Calculations with PBEsol in VASP gave the defect formation energy and maximum shift of a host atom listed here for 17 lithium interstitials.

| crystal | crystal structure | defect | defect formation energy (eV) | max. shift of a host atom (Å) |
|---|---|---|---|---|
| Si2GeSn | P-4m2 | Li interstitial, cell of 33 atoms | 0.008 | 0.05 |
| Mg2Si | antifluorite | Li interstitial, cell of 25 atoms | -0.101 | 0.08 |
| MgZn3O4 | P3m1 | Li interstitial, cell of 33 atoms | 0.161 | 0.13 |
| Zn3CdO4 | P3m1 | Li interstitial, cell of 33 atoms | -1.298 | 0.14 |
| AlInS3 | P6_3/mmc | Li interstitial, cell of 31 atoms | -0.405 | 0.16 |
| Ge3N4 | I-43d | Li interstitial, cell of 29 atoms | 2.380 | 0.21 |
| Sc3Al3GaIn4BN12 | P3 | Li interstitial, cell of 25 atoms | 0.933 | 0.23 |
| Se | P3_221 | Li interstitial, cell of 28 atoms | -0.525 | 0.26 |
| Ba2ZnN2 | I4/mmm | Li interstitial, cell of 26 atoms | 0.500 | 0.27 |
| La2ReO5 | P4/n | Li interstitial, cell of 33 atoms | -0.310 | 0.28 |
| Al3GaO6 | R3 | Li interstitial, cell of 41 atoms | 2.192 | 0.29 |
| LiInTe2 | I-42d | Li interstitial, cell of 33 atoms | -0.280 | 0.36 |
| KLaTi2O6 | P4/mmm | Li interstitial, cell of 41 atoms | 0.608 | 0.36 |
| NaCl | rock salt | Li interstitial, cell of 33 atoms | 1.707 | 0.36 |
| Li2TaNbO6 | R3 | Li interstitial, cell of 41 atoms | -0.568 | 0.44 |
| NaFeO2 | P4_12_12 | Li interstitial, cell of 33 atoms | -0.613 | 0.78 |
| Si2SnN4 | Cc | Li interstitial, cell of 29 atoms | 1.292 | 1.11 |

In this set, the maximum shift of a host atom did not follow the defect formation energy in any recognisable pattern. The smallest maximum shift of a host atom in the table belonged to the Li interstitial in Si2GeSn (0.05 Å), the largest to the Li interstitial in Si2SnN4 (1.11 Å). Energies were computed for neutral defects, with the pure elements as the reference for exchanged atoms.